Computed Poisson's ratio and minimum direct gap for a set of elemental crystals

The table lists the Poisson's ratio and minimum direct gap of 8 elemental crystals, calculated with SCC-DFTB in DFTB+.

| crystal | structure | Poisson's ratio | minimum direct gap (eV) |
|---|---|---|---|
| Si | Cmcm | 0.256 | 1.542 |
| Si | R-3 | 0.243 | 0.825 |
| Si | C2/m | 0.242 | 1.143 |
| Si | P6_3/mmc | 0.239 | 1.256 |
| Si | diamond | 0.238 | 1.268 |
| C | Ia-3 | 0.102 | 4.232 |
| C | R-3 | 0.100 | 6.029 |
| C | P4_32_12 | 0.095 | 7.329 |

Where the Poisson's ratio is higher, the minimum direct gap is mostly smaller. Si (Cmcm) and Si (C2/m) depart from this. Si (Cmcm) has the higher Poisson's ratio (0.256 against 0.242), yet its minimum direct gap is larger (1.542 eV against 1.143 eV). The 3 crystals that contain carbon have a mean Poisson's ratio of 0.099, against 0.244 for the others.